# The mean nearest-neighbour distance and surface energy of films that contain zirconium

Set out below are the mean nearest-neighbour distance and surface energy of 16 films that contain zirconium. Every value was calculated with MACE 0.3.16, using MACE-MPA-0.

| crystal | crystal structure | film | mean nearest-neighbour distance (Å) | surface energy (J/m²) |
|---|---|---|---|---|
| BaZrS3(001) | Pnma | 7.0 Å | 2.5741 | 0.416 |
| ZrHfTi2O8(100) | Imm2 | 10.1 Å | 1.9313 | 0.726 |
| ZrO2(100) | Pca2_1 | 8.0 Å | 2.0364 | 1.007 |
| ZrRuN2(11-20) | R-3m | 6.6 Å | 2.0655 | 1.460 |
| Zr2VCN2(010) | Imm2 | 9.0 Å | 2.1493 | 1.546 |
| Zr4CoAu(100) | I422 | 6.7 Å | 2.5955 | 1.568 |
| ZrNiSi2(010) | Pmn2_1 | 17.2 Å | 2.4383 | 1.964 |
| ZrRuP(10-10) | P-62m | 16.7 Å | 2.5311 | 1.988 |
| ZrHfN2(11-20) | P-6m2 | 4.8 Å | 2.1232 | 2.239 |
| Zr2Hf3TiN6(100) | C2/m | 4.7 Å | 2.1615 | 2.561 |
| ZrHf2TiN4(010) | C2/m | 4.7 Å | 2.1596 | 2.589 |
| ZrTi5N6(010) | C2/m | 13.7 Å | 2.0756 | 2.605 |
| ZrWSi(010) | Ima2 | 12.5 Å | 2.5709 | 2.612 |
| Zr2NbMoC4(010) | C2/m | 6.4 Å | 2.1181 | 2.639 |
| ZrTi2N3(001) | Immm | 9.3 Å | 2.1145 | 2.686 |
| ZrNbC2(11-20) | R-3m | 4.8 Å | 2.2080 | 3.009 |

No crystal in the table exceeds ZrNbC2(11-20) in surface energy (3.009 J/m²), and none falls below BaZrS3(001) (0.416 J/m²). No evident connection between the mean nearest-neighbour distance and the surface energy emerges from these values. Zr4CoAu(100) and ZrWSi(010) have almost the same mean nearest-neighbour distance (2.5955 Å and 2.5709 Å), but clearly different surface energies: 1.568 J/m² and 2.612 J/m².